We calculated the change in volume per atom, distance to the site's neighbours and maximum gap near the Fermi level of 8 antimony-doped crystals with r2SCAN in GPAW, and the table summarizes the results.

```
crystal     crystal structure                      defect  change in volume (%)  mean distance to neighbours (Å)  max. gap near the Fermi level (eV)
Mg2Pb4SeS5               P3m1  Sb-doped, cell of 36 atoms                 -0.86                           2.8771                                0.23
NaAlTeS                  Pmm2  Sb-doped, cell of 32 atoms                 -0.09                           2.6231                                0.45
Al4As3P                  Pmm2  Sb-doped, cell of 32 atoms                  1.58                           2.6094                                1.59
SiGe2                    P3m1  Sb-doped, cell of 24 atoms                  2.86                           2.6069                                0.58
Si3Ge2                     Cm  Sb-doped, cell of 30 atoms                  1.65                           2.5965                                0.68
Al5As2P3                  R3m  Sb-doped, cell of 30 atoms                  1.73                           2.5856                                1.34
CoAsS                   P2_13  Sb-doped, cell of 24 atoms                  1.96                           2.4341                                1.06
Zn2Sn3O8               P6_3mc  Sb-doped, cell of 26 atoms                  5.17                           2.1757                                0.83
```

The distance to the site's neighbours and the change in volume per atom tend to move in opposite directions here: a larger distance to the site's neighbours usually comes with a smaller change in volume per atom. Compare Sb-doped SiGe2 with Sb-doped Al5As2P3. Although Sb-doped SiGe2 has the larger distance to the site's neighbours (2.6069 Å versus 2.5856 Å), its change in volume per atom of 2.86 % is larger than the 1.73 % of Sb-doped Al5As2P3. Of the crystals in the table, 3 contain sulfur. Their mean change in volume per atom is 0.34 %, while the others average 2.60 %.